Interlayer binding energy and band gap computed for sheets that contain tellurium

For 10 sheets that contain tellurium, the interlayer binding energy and band gap were calculated with PBE+D3(BJ) in VASP 6.6.1 and collected in the table below.

| crystal | form | binding energy of the two layers (J/m²) | band gap (eV) |
|---|---|---|---|
| Bi2Te3 | turned 180°, Te over Te | 0.2248 | 0.8 |
| InTe | parallel, Te over a hollow | 0.3006 | 1.0 |
| GaTe | turned 180°, Te over a hollow | 0.3116 | 0.9 |
| MoTeSe | parallel, Te over Se | 0.3611 | 0.8 |
| ScSbTe2Se | parallel, Se over Sc | 0.3670 | 0.4 |
| Bi2Te2Se | turned 180°, Te over Se | 0.4031 | 0.6 |
| BiSbTe2Se | turned 180°, Te over Bi | 0.4071 | 0.5 |
| InBiTe2Se | parallel, Te over Se | 0.4097 | 0.4 |
| Pt3Te2Se4 | parallel, Se over Pt | 0.5467 | 0.0 |
| NbTeSe | parallel, Se over a hollow | 0.6048 | 0.0 |

Crystals with a larger band gap tended to have a lower interlayer binding energy. Not every crystal followed this tendency. GaTe, with a band gap of 0.9 eV, had a larger band gap than Bi2Te3 (0.8 eV), yet its interlayer binding energy of 0.3116 J/m² was higher than the 0.2248 J/m² of Bi2Te3. The highest interlayer binding energy was calculated for NbTeSe, at 0.6048 J/m², and the lowest interlayer binding energy for Bi2Te3, at 0.2248 J/m². A mean interlayer binding energy of 0.4428 J/m² was found for the 7 crystals that contain selenium, compared with 0.2790 J/m² for the remainder.